**Calculated substitution energy, maximum gap near the Fermi level and distance to the site's neighbours of point defects in crystals that contain sulfur**

We report here the substitution energy, maximum gap near the Fermi level and distance to the site's neighbours of 10 point defects in crystals that contain sulfur, as calculated at the PBEsol level in the unnamed plane-wave code.

| crystal | crystal structure | defect | substitution energy (eV) | max. gap near the Fermi level (eV) | mean distance to neighbours (Å) |
|---|---|---|---|---|---|
| KLuS2 | C2/m | P-doped, −1.5% biaxial strain in the (10-10) plane, cell of 36 atoms | 3.4 | 1.6 | 2.70 |
| Na2SO4 | Fddd | Cl-doped, cell of 28 atoms | 3.1 | 2.9 | 2.54 |
| ZnGa2S4 | I-4 | N-doped, cell of 35 atoms | 2.6 | 2.0 | 1.93 |
| ZnCd3Te2S2 | Cmm2 | Au-doped, cell of 32 atoms | 1.8 | 0.4 | 2.59 |
| Mg2Zn4Te3S3 | Cm | In-doped, cell of 36 atoms | 1.4 | 0.7 | 2.68 |
| ZrSO | P4/nmm | Sc-doped, cell of 24 atoms | 0.9 | 0.8 | 2.15 |
| ZnCu2GeS4 | Pmn2_1 | Cl-doped, cell of 32 atoms | 0.7 | 0.4 | 2.49 |
| BaAu2SnS4 | C222_1 | In-doped, cell of 32 atoms | 0.2 | 0.6 | 2.49 |
| Cu2SiS3 | Cc | V-doped, cell of 36 atoms | -0.3 | 0.4 | 2.23 |
| Sn3Se5S | – | Cl-doped, sheet, cell of 27 atoms | -0.9 | 0.8 | 2.79 |

No clear relationship between the substitution energy and the distance to the site's neighbours is apparent in this table. Of the crystals considered, Cl-doped Sn3Se5S has the largest distance to the site's neighbours, at 2.79 Å, whereas N-doped ZnGa2S4, at 1.93 Å, has the smallest. The defects are neutral, and their energies are for atoms exchanged with the pure elements.